### Table of crystals that contain indium with formation energy, effective electron mass, elastic constant C33 and Young's modulus

Below are formation energy, effective electron mass, elastic constant C33 and Young's modulus for 12 crystals that contain indium. All numbers come from our own PBEsol calculations in VASP 6.6.1.

| crystal | structure | formation energy (eV/atom) | electron mass (mₑ) | C33 (GPa) | Young's modulus (GPa) |
|---|---|---|---|---|---|
| In4CdP4Se | R3m | -0.26 | 0.041 | 116.8 | 73 |
| Al2In3As3P2 | R3m | -0.29 | 0.056 | 125.7 | 85 |
| AlGaIn2N4 | P3m1 | -0.46 | 0.097 | 314.7 | 187 |
| ScIn2N3 | P3m1 | -0.58 | 0.133 | 231.1 | 129 |
| ZnAlInSe4 | I-4 | -0.68 | 0.137 | 56.0 | 54 |
| Zn2GaIn3O8 | R-3m | -1.65 | 0.186 | 260.9 | 168 |
| LiInTe2 | I-42d | -0.58 | 0.192 | 38.4 | 27 |
| ScInN2 | I4_1/amd | -0.92 | 0.205 | 326.2 | 287 |
| YSc2InN4 | P4mm | -1.43 | 0.236 | 284.1 | 295 |
| Lu2ScInN4 | I-4m2 | -1.42 | 0.242 | 344.8 | 316 |
| Al4GaInP6 | P3m1 | -0.47 | 0.335 | 161.0 | 112 |
| YScIn2N4 | R-3m | -0.90 | 0.373 | 327.9 | 247 |

Lu2ScInN4 has the highest Young's modulus in the table, at 316 GPa, and LiInTe2 the lowest, at 27 GPa. The table shows the elastic constant C33 mostly following the Young's modulus: higher Young's modulus, higher elastic constant C33. Not every pair follows the pattern. For YSc2InN4 and YScIn2N4, the Young's moduli are 295 GPa and 247 GPa, so YSc2InN4 has the higher Young's modulus, yet the elastic constants C33 are 284.1 GPa and 327.9 GPa, and the elastic constant C33 of YSc2InN4 is the lower one. Averaged over the 6 crystals that contain nitrogen, the Young's modulus is 244 GPa, against 86 GPa for the rest.